Comparing distance to the site's neighbours and density of states near the Fermi level across point defects in crystals that contain germanium

For this part of the report we calculated the distance to the site's neighbours and density of states near the Fermi level of 16 point defects in crystals that contain germanium using PBEsol in the unnamed plane-wave code, and the results are collected in the table.

```
crystal	crystal structure	defect	mean distance to neighbours (Å)	DOS within 0.4 eV of the Fermi level (states/eV per atom)
Si5Ge4C	R3m	Bi-doped, cell of 30 atoms	2.6614	0.1
Si5Ge5SnC	Pm	Sb-doped, cell of 24 atoms	2.6200	0.1
Ge3Sn	C2/m	Ga-doped, cell of 32 atoms	2.5080	0.1
Si7Ge	R3	C-doped, cell of 32 atoms	1.9556	0.2
SiGeSn2	P3m1	Bi-doped, cell of 32 atoms	2.7604	0.2
Pd2SiGe	Pmc2_1	Ga-doped, cell of 32 atoms	2.6615	0.3
Ni2SiGe	P2_1/m	In-doped, cell of 32 atoms	2.5188	0.3
PtGe	Pnma	As-doped, cell of 32 atoms	2.6066	0.3
Ni4Si3Ge	R3	Pb-doped, cell of 32 atoms	2.6206	0.4
Ge2Te3	–	3.57% Al, sheet	2.5619	0.4
Mo3Ge	Pm-3n	Sb-doped, cell of 32 atoms	2.8052	0.5
Ti2Si3Ge	C222	Ni-doped, cell of 24 atoms	2.7975	0.5
Ni2Ge	P6_3/mmc	As-doped, cell of 36 atoms	2.5092	0.6
Ti4Co7Ge6	Im-3m	Ga-doped, cell of 34 atoms	2.4064	0.7
Sr2Ni2SiGe	Pmm2	As-doped, cell of 24 atoms	2.3550	0.8
Mn2Ge	P6_3/mmc	Si-doped, cell of 36 atoms	2.5163	1.0
```

We looked for a link between the density of states near the Fermi level and the distance to the site's neighbours, but in this table there is no clear one. Sb-doped Mo3Ge comes out with the largest distance to the site's neighbours in the table, 2.8052 Å, while C-doped Si7Ge has the smallest, 1.9556 Å.